The following bulk modulus and volume per atom values were obtained from SIESTA 5.4.2 calculations with PBEsol+D3. The set comprised 7 crystals that contain bromine.

| crystal | structure | bulk modulus (GPa) | volume per atom (Å³) |
|---|---|---|---|
| ZnGeBr6 | R3 | 22 | 26.59 |
| Rb3BrCl2 | P-3m1 | 15 | 36.83 |
| NaAgBr2 | R-3m | 35 | 23.78 |
| CsNaGeBr6 | F-43m | 18 | 34.57 |
| Ca2AsBr | R-3m | 40 | 26.47 |
| MgBr2 | CdI2 type | 26 | 25.81 |
| LiAsBr4 | C2/m | 25 | 25.06 |

The largest volume per atom in the table belonged to Rb3BrCl2, at 36.83 Å³, and the smallest to NaAgBr2, at 23.78 Å³. As a rule, where the volume per atom was larger, the bulk modulus was lower. Against the tendency, Ca2AsBr shows a larger volume per atom than LiAsBr4 (26.47 Å³ vs. 25.06 Å³), while its bulk modulus is higher (40 GPa vs. 25 GPa). The volume per atom of ZnGeBr6 (26.59 Å³) was close to that of Ca2AsBr (26.47 Å³), while the bulk modulus differed markedly, at 22 GPa and 40 GPa.